## Data brief: formation energy and volume per atom of crystals that contain lanthanum

The table lists the formation energy and volume per atom of 13 crystals that contain lanthanum, calculated with MACE-MPA-0 in MACE 0.3.16. The mean atomic mass column follows directly from each formula and was not calculated.

```
crystal     structure  formation energy (eV/atom)  mean atomic mass (u)  volume per atom (Å³)
LaYAl2O6         Imm2                     −3.4445                  37.8                 10.84
LaMgScO4       P4/nmm                     −3.1435                  38.9                 12.53
LaAl2BiO6      P4/nbm                     −2.8241                  49.8                 11.18
La3Ge2N3O4       Immm                     −1.9033                  55.7                 13.06
La2NiSiS6      P4/mmm                     −1.0967                  55.7                 19.43
NaLaS2           R-3m                     −1.8685                  56.5                 26.11
La2AlBiO6         R-3                     −2.8359                  61.0                 14.02
LaSi2          P4_132                     −0.4676                  65.0                 22.27
La2CdS4        spinel                     −1.6627                  74.1                 29.26
La8Se3N4O3         Pm                     −2.1653                  80.7                 22.71
CaLa3As3S       P-6m2                     −1.4114                  89.2                 32.92
LaGdTeO2         P3m1                     −3.0086                  91.2                 21.28
LaZnRu2      P6_3/mmc                     −0.1725                 101.6                 18.50
```

As a tendency, a larger volume per atom goes with a higher mean atomic mass. Compare NaLaS2 with LaZnRu2: the volume per atom is 26.11 Å³ against 18.50 Å³, so larger for NaLaS2, while the mean atomic mass of NaLaS2 is lower, 56.5 u against 101.6 u. Splitting the table, the 4 crystals that contain sulfur give a mean volume per atom of 26.93 Å³, and the rest give 16.27 Å³.